# Density and volume per atom for crystals of two elements

We calculated the density and volume per atom of 8 crystals of two elements. The method was optB86b-vdW, and the program was VASP 6.6.1. The results are in the table. Unlike the other columns, the mean atomic mass was not computed. It was derived from the formula.

| crystal | structure | density (g/cm³) | mean atomic mass (u) | volume per atom (Å³) |
|---|---|---|---|---|
| TiO | WC type | 5.5 | 32 | 9.6 |
| NbRh | P4/mmm | 10.5 | 98 | 15.5 |
| TaF3 | ReO3 type | 5.7 | 59 | 17.3 |
| SiSe2 | fluorite | 4.8 | 62 | 21.5 |
| SnS2 | CdI2 type | 4.4 | 61 | 23.1 |
| SiSe2 | Ibam | 3.7 | 62 | 27.7 |
| GaSb | zinc blende | 5.4 | 96 | 29.3 |
| SrMg2 | P6_3/mmc | 2.3 | 45 | 32.4 |

A larger volume per atom generally went with a lower density. This was a tendency, not a strict rule. GaSb went against this. Its volume per atom was larger than that of SnS2 (29.3 Å³ against 23.1 Å³). Yet its density was higher: 5.4 g/cm³ against 4.4 g/cm³. GaSb was denser than SnS2. This held even though GaSb had the larger volume per atom. Its atoms weighed more on average: 96 u compared with 61 u. With density equal to mean atomic mass over volume per atom, that was enough. The volume per atom ranged from 9.6 Å³ for TiO to 32.4 Å³ for SrMg2.